# Table of birefringence and minimum optical phonon frequency for crystals that contain rubidium

Below are calculated values of birefringence and minimum optical phonon frequency for 14 crystals that contain rubidium. The calculations used PBE in Quantum ESPRESSO.

| crystal | structure | birefringence, extraordinary less ordinary index | min. optical phonon at Γ (cm⁻¹) |
|---|---|---|---|
| RbZnF3 | cubic perovskite | 0.00 | 111.8 |
| RbClO3 | R3m | −0.12 | 72.1 |
| RbBrO3 | R3m | −0.14 | 64.7 |
| RbKHgO2 | I4mm | 0.23 | 62.0 |
| Rb3BrCl2 | P-3m1 | 0.00 | 59.1 |
| RbCdF3 | cubic perovskite | 0.00 | 55.1 |
| Rb2GeF6 | P-3m1 | −0.02 | 53.6 |
| Rb2BrCl | P4/mmm | −0.01 | 39.1 |
| RbAlF4 | P4/mbm | −0.01 | 36.1 |
| RbKIBr | P4/mmm | 0.00 | 29.2 |
| RbKCl2 | P4/mmm | 0.00 | 26.5 |
| CsRbHfCl6 | F-43m | 0.00 | 17.6 |
| RbKCa2F6 | Fm-3m | 0.00 | −77.2 |
| RbBF4 | P4/mbm | −0.06 | −798.9 |

The highest minimum optical phonon frequency here is 111.8 cm⁻¹, for RbZnF3. The lowest is −798.9 cm⁻¹, for RbBF4. Knowing the birefringence of a crystal in this table says little about its minimum optical phonon frequency.

A negative phonon frequency in this table is to be read as an imaginary one. Where it occurs, this form of the structure is not stable.